Computed electron affinity and minimum direct gap of selected films that contain fluorine

Listed are 8 films that contain fluorine with their electron affinity and minimum direct gap, as calculated by LDA in VASP. The geometries were taken from an earlier relaxation with PBE.

| crystal | crystal structure | film | electron affinity (eV) | minimum direct gap (eV) |
|---|---|---|---|---|
| K2SiF6(110) | – | 12 Å, F at the surface | 1.980 | 6.64 |
| BaF2(111) | fluorite | 3.6 Å | 1.711 | 5.74 |
| SrF2(311) | fluorite | 10.6 Å | 1.875 | 5.40 |
| BaClF(100) | P4/nmm | 11.1 Å | 1.458 | 4.90 |
| KCaCO3F(11-20) | P-6m2 | 12.9 Å | 2.190 | 3.85 |
| K2SiBrF5(110) | – | 12 Å, Br at the surface | 2.887 | 1.41 |
| AgHF2(10-10) | R-3m | 8.9 Å | 5.966 | 0.76 |
| Pb2PF(11-20) | R-3m | 8.3 Å | 3.970 | 0.32 |

The largest electron affinity in the table is found for AgHF2(10-10) (5.966 eV), the smallest for BaClF(100) (1.458 eV). Crystals with a larger electron affinity tend to have a smaller minimum direct gap, though not without exceptions. An exception is seen for K2SiF6(110) and BaClF(100): K2SiF6(110) has the larger electron affinity of the two (1.980 eV against 1.458 eV), yet its minimum direct gap is larger (6.64 eV against 4.90 eV).